Calculations with HSE06 in the unnamed plane-wave code supplied the maximum gap near the Fermi level and substitution energy of the 8 germanium-doped crystals that contain oxygen shown in the table.

```
crystal   crystal structure                      defect  max. gap near the Fermi level (eV)  substitution energy (eV)
BaTiO3                 P4mm  Ge-doped, cell of 30 atoms                                1.69                     9.011
Ta2O5                  C2/c  Ge-doped, cell of 28 atoms                                2.43                     7.332
ZrSiO4             I4_1/amd  Ge-doped, cell of 36 atoms                                6.46                     3.933
In2Si2O7               C2/m  Ge-doped, cell of 33 atoms                                2.64                     2.593
TaBiO4                  P-1  Ge-doped, cell of 24 atoms                                1.98                     1.307
CdSnO3                 Pnma  Ge-doped, cell of 40 atoms                                2.58                     0.416
Al4Bi2O9               Pbam  Ge-doped, cell of 30 atoms                                1.97                     0.406
SrSnO3                 Imma  Ge-doped, cell of 30 atoms                                3.34                     0.276
```

Among the crystals listed, Ge-doped ZrSiO4 has the largest maximum gap near the Fermi level, at 6.46 eV, and Ge-doped BaTiO3 the smallest maximum gap near the Fermi level, at 1.69 eV. The table shows no clear relation between the maximum gap near the Fermi level and the substitution energy. The defects are neutral, and their energies refer to atoms exchanged with the pure elements.